# Density and formation energy for a set of crystals that contain selenium

For this exercise I calculated the density and formation energy of 10 crystals that contain selenium with PBEsol+D3(BJ), running SIESTA 5.4.2, and collected the results in the table below. The formula alone fixes the mean atomic mass, so this column does not depend on the calculations.

```
crystal,structure,mean atomic mass (u),density (g/cm³),formation energy (eV/atom)
Bi4AsTe3SeBr,Cm,145.25,7.987,-0.2723
Cd4Te3Se,Cm,113.93,5.904,-0.2746
CdCu2SnSe4,I-4,84.26,5.850,-0.1938
Zn2Cu4GeSnSe8,C2,75.50,5.690,-0.1906
GaSe,P6_3/mmc,74.35,5.188,-0.5502
Cd4SeS3,Cm,78.10,5.144,-0.6212
Zn2SeS,P3m1,60.45,4.859,-0.6717
Zn2SeS,Ima2,60.45,4.837,-0.6306
Zn2SeS,F-43m,60.45,4.833,-0.6292
Li2Se,antifluorite,30.95,3.060,-1.3258
```

- No crystal in the table has a formation energy above that of Zn2Cu4GeSnSe8 (-0.1906 eV/atom) or below that of Li2Se (-1.3258 eV/atom).
- As a rule, where the formation energy is higher, the density is higher too.
- Among the exceptions I count Zn2Cu4GeSnSe8 and Bi4AsTe3SeBr. Here the crystal with the higher formation energy, Zn2Cu4GeSnSe8 (-0.1906 eV/atom against -0.2723 eV/atom), has the lower density (5.690 g/cm³ against 7.987 g/cm³).
- With formation energy values of -0.2723 eV/atom and -0.2746 eV/atom, Bi4AsTe3SeBr and Cd4Te3Se are hard to tell apart by formation energy. Their density separates them clearly, 7.987 g/cm³ against 5.904 g/cm³.